## Calculated values of ionisation energy and electron affinity for single layers

In the table that follows, 6 single layers are listed together with their ionisation energy and electron affinity. These values were not measured but calculated, with LDA in VASP. All structures used here had first been relaxed with PBE.

```
crystal  ionisation energy (eV)  electron affinity (eV)
HfSe2                      5.78                    5.26
Hf3SeS5                    6.31                    5.38
Mo2TeS3                    5.65                    4.19
Mo2SeS3                    6.00                    4.38
V2O5                       9.10                    7.12
ZnHgCl4                    7.66                    5.31
```

The values of the electron affinity spanned the range between Mo2TeS3, with 4.19 eV, and V2O5, with 7.12 eV. Crystals with a higher ionisation energy tended to have a larger electron affinity as well. An exception was found in Mo2SeS3 and HfSe2. Although the ionisation energy was higher for Mo2SeS3 (6.00 eV) than for HfSe2 (5.78 eV), the electron affinity of Mo2SeS3 was smaller: 4.38 eV against 5.26 eV.